# Crystals of space group Imm2: density, mean nearest-neighbour distance and effective hole mass

Listed here are 13 crystals of space group Imm2, each with its density, mean nearest-neighbour distance and effective hole mass as calculated in VASP at the PBEsol level.

```
crystal     density (g/cm³)  mean nearest-neighbour distance (Å)  hole mass (mₑ)
ZrHfSiGeO8             6.51                               1.8711             1.6
HfSi2SnO8              6.60                               1.8107             1.6
HfSi2GeO8              6.39                               1.8069             1.5
SiGeSnPbO8             7.11                               1.8714             1.4
NaLi5S3                1.72                               2.4375             0.8
GaInTeS2               4.46                               2.4065             0.5
Y2ScAlInN5             5.87                               2.2357             0.4
Sc3AlN4                3.65                               2.0452             0.4
Al5Sb3As2              4.06                               2.5301             0.3
MgZn3CdSe5             4.99                               2.4809             0.3
Al4InAs2P3             3.46                               2.4138             0.3
Al7GaAs6P2             3.59                               2.4163             0.2
Zn3TeSeS               5.22                               2.4319             0.2
```

There is a general tendency for the density to be lower in crystals whose mean nearest-neighbour distance is larger, with some exceptions. MgZn3CdSe5 and Al4InAs2P3 break the pattern: MgZn3CdSe5 has the larger mean nearest-neighbour distance of the two (2.4809 Å versus 2.4138 Å), and still its density (4.99 g/cm³) is higher than that of Al4InAs2P3 (3.46 g/cm³). A similar mean nearest-neighbour distance does not guarantee a similar density, as NaLi5S3 and Zn3TeSeS show. Their mean nearest-neighbour distance values are 2.4375 Å and 2.4319 Å, but their density values are 1.72 g/cm³ and 5.22 g/cm³. The 4 crystals that contain silicon have a mean density of 6.65 g/cm³, while the others average 4.11 g/cm³. Of all the crystals in the table, SiGeSnPbO8 has the highest density at 7.11 g/cm³, while NaLi5S3 has the lowest at 1.72 g/cm³.